This file covers 6 point defects in crystals that contain boron. Their gap between filled and empty levels and maximum atomic spin moment are results of calculations with TPSS in VASP 6.6.1, not measured values. Prior to these calculations, all structures had been relaxed using PBEsol.

| crystal | crystal structure | defect | gap between filled and empty levels (eV) | max. spin moment of an atom (μB) |
|---|---|---|---|---|
| AlB3N4 | Amm2 | N vacancy (next to 4 B), cell of 47 atoms | 0.234 | 0.239 |
| B2O3 | P3_121 | B interstitial, cell of 46 atoms | 1.272 | 0.258 |
| BN | Cmc2_1 | Si-doped, +1.6% biaxial strain in the (11-20) plane, cell of 32 atoms | 0.214 | 0.181 |
| MgTiB2O6 | R-3 | Ti-on-Mg antisite, cell of 40 atoms | 0.000 | 0.792 |
| AlBN2 | P-4m2 | B vacancy, cell of 63 atoms | 0.324 | 0.386 |
| KBe2BO3F2 | R32 | N-doped, cell of 36 atoms | 2.050 | 0.562 |

These data do not suggest a clear dependence of the gap between filled and empty levels on the maximum atomic spin moment. Of the crystals listed, 3 contain oxygen. Their mean gap between filled and empty levels is 1.107 eV, against 0.257 eV for the remainder.